### The formation energy and volume per atom of crystals that contain tellurium from calculation

Calculations with VASP 6.6.1 at the PBEsol level supply the formation energy and volume per atom of the 12 crystals that contain tellurium assembled in the table. The column of mean atomic masses derives from the formulas and not from the calculations.

| crystal | structure | formation energy (eV/atom) | mean atomic mass (u) | volume per atom (Å³) |
|---|---|---|---|---|
| K3NaTe2O8 | P-3m1 | −1.430 | 37 | 17.499 |
| BeCd2HgTe4 | Pmm2 | −0.277 | 118 | 30.825 |
| Al4Te2SeS | Cm | −0.322 | 59 | 23.825 |
| KLaSn2Te6 | P4/mmm | −0.534 | 118 | 36.263 |
| Mn2TeSe | P-4m2 | −0.005 | 79 | 27.192 |
| Sb2TeS2 | I4/mmm | −0.060 | 87 | 24.578 |
| AlGa3Ag4Te4Se4 | C2 | −0.333 | 93 | 26.955 |
| Re3WTe4S4 | R3m | −0.451 | 115 | 21.153 |
| Bi3As5Te6 | Pm | −0.030 | 126 | 28.289 |
| K3NaTeSeO6 | P3 | −1.532 | 37 | 17.685 |
| Ta2Te2S9 | Fdd2 | −0.368 | 70 | 23.594 |
| Cd3PbTe4 | Amm2 | −0.270 | 132 | 37.103 |

Taken together, the entries show the volume per atom growing with the mean atomic mass in most cases, so that a higher mean atomic mass mostly goes with a larger volume per atom. A counterexample is provided by Re3WTe4S4, whose mean atomic mass is higher than that of Mn2TeSe (115 u against 79 u) while its volume per atom is smaller (21.153 Å³ against 27.192 Å³). At one end of the range of volumes per atom stands Cd3PbTe4 with 37.103 Å³, at the other K3NaTe2O8 with 17.499 Å³.